### Lattice parameter c, volume per atom, lattice parameter b and electronic permittivity for a set of crystals of space group P2/c

The following 7 crystals of space group P2/c were calculated with r2SCAN, using the unnamed plane-wave code. For each crystal the table shows the lattice parameter c, volume per atom, lattice parameter b and electronic permittivity.

```
crystal  c (Å)  volume per atom (Å³)  b (Å)  electronic relative permittivity
LuTaO4    5.23                  11.9   5.43                               4.4
NbBiO4    5.38                  13.2   5.64                               6.3
TaBiO4    5.39                  13.3   5.66                               5.7
NbInO4    5.15                  12.1   5.80                               4.8
TaInO4    5.17                  12.1   5.80                               4.5
ScNbO4    5.09                  11.6   5.69                               5.0
GeSnO4    4.99                  10.4   5.52                               4.2
```

The electronic permittivity is highest for NbBiO4 (6.3) and lowest for GeSnO4 (4.2). The volume per atom and the electronic permittivity tend to go together in this table: a larger volume per atom usually comes with a higher electronic permittivity. Compare TaInO4 with ScNbO4. Although TaInO4 has the larger volume per atom (12.1 Å³ versus 11.6 Å³), its electronic permittivity of 4.5 is lower than the 5.0 of ScNbO4.